We calculated the maximum atomic spin moments of 11 crystals that contain manganese with WC as implemented in SIESTA, and the values are collected in the table. Structural relaxation had been carried out beforehand with PBE, and those structures were used without change. The mean atomic mass was not calculated but followed directly from the formula of each crystal.

```
crystal	mean atomic mass (u)	max. spin moment of an atom (μB)
MgMn2O4 (Fddd)	28.31	3.58
VMnO4 (P2_1/c)	28.31	3.02
CaMn2O4 (Fddd)	30.56	3.55
SrMn2O4 (Fddd)	37.36	3.57
Mn2NiS4 (spinel)	42.40	2.68
MnCoNiS4 (Imma)	42.97	2.64
Mn3Fe2Ni5 (P4/mmm)	57.00	3.52
MnCoNi6 (P4/mmm)	58.25	3.28
LaMn2Si2 (I4/mmm)	60.99	1.93
Mn2FePd9 (P4/mmm)	93.63	3.93
MnFePt6 (P4/mmm)	160.16	3.97
```

Of the crystals in the table, MnFePt6 had the largest maximum atomic spin moment (3.97 μB) and LaMn2Si2 the smallest maximum atomic spin moment (1.93 μB). A comparison of the maximum atomic spin moment with the mean atomic mass revealed no systematic connection for these crystals.